Calculated volume per atom, elastic constant C33 and elastic constant C11 of crystals of two elements

Calculations with PBE in VASP 6.6.1 supplied the volume per atom, elastic constant C33 and elastic constant C11 shown below for 8 crystals of two elements.

```
crystal,volume per atom (Å³),C33 (GPa),C11 (GPa)
TaN (P-62m),11.55,652.50,523.9
ScN (P6_3/mmc),13.58,345.06,215.9
FeNi2 (I4/mmm),11.15,274.17,342.5
WS3 (P6/mmm),28.00,198.47,151.9
Si7C (I-42m),17.38,182.59,183.2
Mg3As2 (P-3m1),21.60,90.53,96.9
PbSe (wurtzite),36.79,73.72,47.4
CdC6 (P6/mmm),18.87,2.11,410.3
```

A higher elastic constant C11 generally goes with a smaller volume per atom in this table, with some exceptions. One exception is CdC6: its elastic constant C11 of 410.3 GPa is higher than the 215.9 GPa of ScN, but its volume per atom, 18.87 Å³, is larger than that of ScN, 13.58 Å³. The volume per atom is largest for PbSe and smallest for FeNi2, the two values being 36.79 Å³ and 11.15 Å³.

Densities from PBE are usually slightly too low, as the volumes it gives are a little larger than measured.